We calculated the mean nearest-neighbour distance, maximum atomic spin moment and degree of spin polarisation near the Fermi level of 6 crystals that contain aluminium with PBEsol, using VASP 6.6.1, and collected the results in the table below.

| crystal | structure | mean nearest-neighbour distance (Å) | max. spin moment of an atom (μB) | degree of spin polarisation (%) |
|---|---|---|---|---|
| AlFe2Mo | Heusler | 2.5034 | 0.441 | 81.57 |
| AlCoPt | half-Heusler | 2.4887 | 1.658 | 70.30 |
| Mn4AlGaB4 | Cmmm | 1.9931 | 0.377 | 27.23 |
| MnAlNi6 | P4/mmm | 2.4761 | 3.028 | 16.79 |
| Mn4AlInB4 | Cmmm | 2.0219 | 0.276 | 13.42 |
| Al5Co2NiCu2 | P4mm | 2.4747 | 0.416 | 11.95 |

Looking at the mean nearest-neighbour distance, AlFe2Mo comes out on top with 2.5034 Å, and Mn4AlGaB4 comes last with 1.9931 Å. As a rule of thumb for this table, the larger the maximum atomic spin moment, the larger the mean nearest-neighbour distance, although the trend is not strict. The trend does not hold for MnAlNi6 and AlFe2Mo. The maximum atomic spin moment is 3.028 μB for MnAlNi6 and 0.441 μB for AlFe2Mo, while the mean nearest-neighbour distance is 2.4761 Å for MnAlNi6, which is smaller than the 2.5034 Å of AlFe2Mo.